We calculated the maximum zone-centre phonon frequency without LO shift and density of 9 crystals that contain gold with PET-OMAD-S, using UPET 0.3.1, and collect the results in the table below. The mean atomic mass is included for reference and is fixed by the formula, independent of the calculations.

| crystal | max. phonon at Γ, no LO shift (cm⁻¹) | density (g/cm³) | mean atomic mass (u) |
|---|---|---|---|
| AuB3P3 (Pm) | 991 | 4.71 | 46 |
| TiAu (P4/nmm) | 281 | 12.40 | 122 |
| Cu3AuGe4 (P2/m) | 275 | 8.77 | 85 |
| Cu2AuSn (Cmcm) | 186 | 11.85 | 111 |
| Ag2AuSn (Pmm2) | 175 | 11.75 | 133 |
| Ag2AuSb2 (Aea2) | 174 | 9.96 | 131 |
| In2Au3Sb (C2/m) | 137 | 12.45 | 157 |
| K2AuBiI6 (Fm-3m) | 135 | 5.00 | 125 |
| AuSn3 (Fm-3m) | 102 | 9.69 | 138 |

Values of the maximum zone-centre phonon frequency without LO shift span the interval between 102 cm⁻¹, found for AuSn3, and 991 cm⁻¹, found for AuB3P3. The mean atomic mass and the maximum zone-centre phonon frequency without LO shift are inversely correlated: where the mean atomic mass is higher, the maximum zone-centre phonon frequency without LO shift is usually lower. Comparing Ag2AuSn and K2AuBiI6 shows a deviation from this behaviour, since Ag2AuSn combines a higher mean atomic mass (133 u against 125 u) with a maximum zone-centre phonon frequency without LO shift that is higher (175 cm⁻¹ against 135 cm⁻¹).